**Crystals that contain aluminium: mean nearest-neighbour distance and minimum direct gap**

The table collects r2SCAN results from the unnamed code for the mean nearest-neighbour distance and minimum direct gap of 12 crystals that contain aluminium.

| crystal | mean nearest-neighbour distance (Å) | minimum direct gap (eV) |
|---|---|---|
| ScAl3Ga2N6 (Cm) | 1.92 | 3.626 |
| Al4C3 (R-3m) | 1.96 | 2.401 |
| AlGaAg2O4 (R-3m) | 1.99 | 2.716 |
| Sc2AlBiO6 (R3) | 2.00 | 2.941 |
| AlBiO3 (R-3c) | 2.00 | 3.136 |
| Y2AlN3 (P6_3mc) | 2.07 | 2.782 |
| Al2In2S5O (C2) | 2.26 | 1.222 |
| Al2Ga3SbP4 (R3m) | 2.39 | 0.373 |
| Al4SbP3 (Cm) | 2.40 | 1.074 |
| Al7GaAs8 (P-4m2) | 2.46 | 1.802 |
| Al2In4AsP5 (Pmm2) | 2.48 | 1.560 |
| Al4Sb3As (Amm2) | 2.58 | 0.877 |

Al4Sb3As has the largest mean nearest-neighbour distance in the table (2.58 Å), and ScAl3Ga2N6 has the smallest mean nearest-neighbour distance (1.92 Å). A larger minimum direct gap largely goes together with a smaller mean nearest-neighbour distance, though not for every pair of crystals. Al2In4AsP5 departs from this trend: its minimum direct gap is larger than that of Al2Ga3SbP4 (1.560 eV against 0.373 eV), yet its mean nearest-neighbour distance is larger (2.48 Å against 2.39 Å).